## Calculated volume per atom, formation energy and density of crystals that contain calcium

Listed here are volume per atom, formation energy and density for 8 crystals that contain calcium. They were obtained from calculations with VASP 6.6.1 at the PBE level. The mean atomic mass requires no calculation beyond the formula of each crystal.

\begin{tabular}{lrrrrr}
\hline
crystal & structure & volume per atom (Å³) & formation energy (eV/atom) & mean atomic mass (u) & density (g/cm³) \\
\hline
CaOsSeO2 & P4/mmm & 16.86 & -1.12 & 68 & 6.722 \\
Na5SrCaP3 & I-4m2 & 25.99 & -0.55 & 34 & 2.144 \\
BaCaMn2O6 & P-6m2 & 13.16 & -2.19 & 38 & 4.837 \\
Ca2MgTeO6 & Fm-3m & 12.22 & -2.23 & 33 & 4.457 \\
Ca2SnPb3Sb2 & P-4m2 & 29.23 & -0.37 & 133 & 7.556 \\
CaZrNbPbO6 & F-43m & 13.87 & -2.58 & 53 & 6.316 \\
Ca2SnPCl3 & P4/mmm & 27.47 & -1.53 & 48 & 2.903 \\
CaPI & Fmmm & 31.23 & -0.79 & 66 & 3.509 \\
\hline
\end{tabular}

The density ranges from 2.144 g/cm³ for Na5SrCaP3 to 7.556 g/cm³ for Ca2SnPb3Sb2. In general, the density is higher where the mean atomic mass is higher. The relation is a tendency, not a rule. The tendency does not hold for Ca2SnPCl3 compared with Ca2MgTeO6. With a higher mean atomic mass (48 u, against 33 u for Ca2MgTeO6), Ca2SnPCl3 has a lower density, 2.903 g/cm³ against 4.457 g/cm³. Ca2SnPCl3 is the less dense of the two although its atoms are heavier than those of Ca2MgTeO6. The reason is its larger volume per atom, 27.47 Å³ against 12.22 Å³. Since density is mean atomic mass divided by volume per atom, this accounts for the difference. The calculated densities are expected to be slightly low, since PBE usually gives slightly larger volumes than measured.